Films with (001) faces, calculated ionisation energy, band gap and electron affinity

Below are the ionisation energy, band gap and electron affinity of 11 films with (001) faces, as calculated using PBEsol in GPAW with local orbitals.

```json
[
  {"crystal": "AgF(001)", "crystal structure": "rock salt", "film": "4.9 Å", "ionisation energy (eV)": 5.9, "band gap (eV)": 0.198, "electron affinity (eV)": 5.657},
  {"crystal": "SnTe(001)", "crystal structure": "rock salt", "film": "9.4 Å", "ionisation energy (eV)": 4.1, "band gap (eV)": 0.250, "electron affinity (eV)": 3.837},
  {"crystal": "PtP2(001)", "crystal structure": "Pa-3", "film": "5.7 Å", "ionisation energy (eV)": 5.5, "band gap (eV)": 0.512, "electron affinity (eV)": 4.984},
  {"crystal": "PbSe(001)", "crystal structure": "rock salt", "film": "15.4 Å", "ionisation energy (eV)": 4.3, "band gap (eV)": 0.594, "electron affinity (eV)": 3.730},
  {"crystal": "TiCu4S4(001)", "crystal structure": "I-42m", "film": "10.5 Å", "ionisation energy (eV)": 5.6, "band gap (eV)": 0.869, "electron affinity (eV)": 4.759},
  {"crystal": "TiO2(001)", "crystal structure": "C2/m", "film": "18.8 Å", "ionisation energy (eV)": 7.0, "band gap (eV)": 2.434, "electron affinity (eV)": 4.604},
  {"crystal": "ZrO2(001)", "crystal structure": "P4_2/mnm", "film": "8.1 Å", "ionisation energy (eV)": 5.2, "band gap (eV)": 2.785, "electron affinity (eV)": 2.425},
  {"crystal": "ZrTiO4(001)", "crystal structure": "C2/m", "film": "13.0 Å", "ionisation energy (eV)": 6.8, "band gap (eV)": 2.958, "electron affinity (eV)": 3.850},
  {"crystal": "HfTiO4(001)", "crystal structure": "C2/m", "film": "12.9 Å", "ionisation energy (eV)": 6.8, "band gap (eV)": 3.062, "electron affinity (eV)": 3.762},
  {"crystal": "MgS(001)", "crystal structure": "rock salt", "film": "5.2 Å", "ionisation energy (eV)": 6.0, "band gap (eV)": 3.257, "electron affinity (eV)": 2.768},
  {"crystal": "SiO2(001)", "crystal structure": "rutile", "film": "5.4 Å", "ionisation energy (eV)": 7.7, "band gap (eV)": 4.331, "electron affinity (eV)": 3.350}
]
```

The largest band gap belongs to SiO2(001) (4.331 eV) and the smallest to AgF(001) (0.198 eV). There is a general tendency for the ionisation energy to be higher where the band gap is larger.

Compare PbSe(001) with AgF(001): band gap 0.594 eV against 0.198 eV, ionisation energy 4.3 eV against 5.9 eV. Here the larger band gap comes with a lower ionisation energy, contrary to the tendency. Averaged over the 5 crystals that contain oxygen, the band gap is 3.114 eV. For the others the mean is 0.947 eV.